### Computed mean nearest-neighbour distance, density and band gap for a set of crystals that contain lanthanum

This section turns to 8 crystals that contain lanthanum, whose mean nearest-neighbour distance, density and band gap were computed with PBE+U as implemented in VASP and are listed in the table that follows. The mean atomic mass requires no calculation, since it is fixed by the chemical formula alone.

| crystal | mean nearest-neighbour distance (Å) | density (g/cm³) | band gap (eV) | mean atomic mass (u) |
|---|---|---|---|---|
| LaS (rock salt) | 2.94 | 5.591 | 0.000 | 85 |
| LaPd2As2 (P4/mmm) | 2.72 | 8.255 | 0.000 | 100 |
| LaBi2ClO4 (P4/mmm) | 2.45 | 7.411 | 1.291 | 82 |
| NaLaZr2O6 (P4/mmm) | 2.23 | 5.167 | 3.156 | 44 |
| La2CuO4 (I4/mmm) | 2.22 | 6.610 | 0.000 | 58 |
| NaLaHf2O6 (P4/mmm) | 2.21 | 7.391 | 3.502 | 61 |
| NaLaTi2O6 (P4/mmm) | 2.11 | 4.820 | 2.250 | 35 |
| La2AlFeO6 (Fm-3m) | 2.07 | 6.528 | 2.394 | 46 |

The mean nearest-neighbour distance and the mean atomic mass broadly move together in this set, so that crystals with a larger mean nearest-neighbour distance mostly show a higher mean atomic mass as well. NaLaZr2O6 runs against this tendency: its mean nearest-neighbour distance of 2.23 Å is larger than that of NaLaHf2O6 (2.21 Å), yet its mean atomic mass, 44 u, is lower than the 61 u found for NaLaHf2O6. Along NaLaTi2O6 2.11 Å, NaLaZr2O6 2.23 Å, NaLaHf2O6 2.21 Å, where the changing element moves down its group, the mean nearest-neighbour distance goes up at some steps and down at others.